For 12 crystals of space group P6_3/mmc, the table gives the mean nearest-neighbour distance and density that UPET yields at the PET-OMAD-S level. The formula alone fixes the mean atomic mass, so the calculations do not affect it.

```
crystal   mean nearest-neighbour distance (Å)  mean atomic mass (u)  density (g/cm³)
Hf3Sb                                    3.06                   164           13.055
AgPbB                                    2.56                   109            9.403
TaGe                                     2.54                   127            9.874
NbSnS2                                   2.54                    69            5.611
MgSe2                                    2.49                    61            4.136
OsSi                                     2.34                   109           10.592
Zr2SeN2                                  2.29                    58            6.431
AlCuS2                                   2.19                    39            3.526
Rh5B4                                    2.11                    62            9.741
Zr2Al3C4                                 2.10                    35            4.848
AlAuO2                                   1.97                    64            9.608
LiAlO2                                   1.80                    16            2.799
```

A higher density tends to go with a higher mean atomic mass in this set. An exception is Rh5B4, whose density of 9.741 g/cm³ is higher than that of AgPbB (9.403 g/cm³), while its mean atomic mass, 62 u, is lower than that of AgPbB, 109 u. The larger volume per atom of AgPbB explains why it is less dense than Rh5B4 despite its heavier atoms: the volume per atom is 19.2 Å³ for AgPbB and 10.6 Å³ for Rh5B4. Compare TaGe and Rh5B4: the density is almost equal (9.874 g/cm³, 9.741 g/cm³), whereas the mean atomic mass differs clearly (127 u, 62 u). The table places Hf3Sb at the top in density, with 13.055 g/cm³, and LiAlO2 at the bottom, with 2.799 g/cm³. For the 4 crystals that contain aluminium, the mean density is 5.195 g/cm³, while the remaining crystals average 8.605 g/cm³.